The following values of mean nearest-neighbour distance, formation energy, minimum optical phonon frequency and Young's modulus were computed for 10 crystals that contain phosphorus. All calculations were performed with SevenNet-0 in SevenNet 0.13.0.

| crystal | mean nearest-neighbour distance (Å) | formation energy (eV/atom) | min. optical phonon at Γ (cm⁻¹) | Young's modulus (GPa) |
|---|---|---|---|---|
| In3As2P (C222_1) | 2.6129 | -0.223 | 53.23 | 52 |
| Ga4InSb2P3 (Cm) | 2.4585 | -0.234 | 46.32 | 53 |
| Ga8Sb3As2P3 (Pm) | 2.4543 | -0.262 | 50.74 | 56 |
| AlGaSbP (Pmm2) | 2.4690 | -0.294 | 82.43 | 58 |
| AlGa2P2N (Imm2) | 2.1784 | -0.410 | 93.43 | 90 |
| AlGaInP3 (Imm2) | 2.4217 | -0.420 | 75.38 | 79 |
| MoP2 (C2/m) | 2.4019 | -0.601 | 113.98 | 124 |
| Mn3Co4WP4 (Pm) | 2.2490 | -0.646 | 51.83 | 124 |
| ScMnNi2P2 (Pmn2_1) | 2.3598 | -0.900 | 105.22 | 139 |
| Ti2Pb2P3F3 (Pmmm) | 2.3398 | -1.436 | 36.82 | 103 |

The highest Young's modulus in the table is found for ScMnNi2P2, at 139 GPa, and the lowest Young's modulus for In3As2P, at 52 GPa. If the crystals are compared pairwise, the one with the higher formation energy mostly has the lower Young's modulus. Exceptions do occur. For MoP2, a formation energy of -0.601 eV/atom is found together with a Young's modulus of 124 GPa, and for Ti2Pb2P3F3, a formation energy of -1.436 eV/atom together with a Young's modulus of 103 GPa. Thus MoP2 has the higher formation energy, but its Young's modulus is higher.

Calculations of this kind do not show whether all of these crystals can be made, and some of them exist only on paper.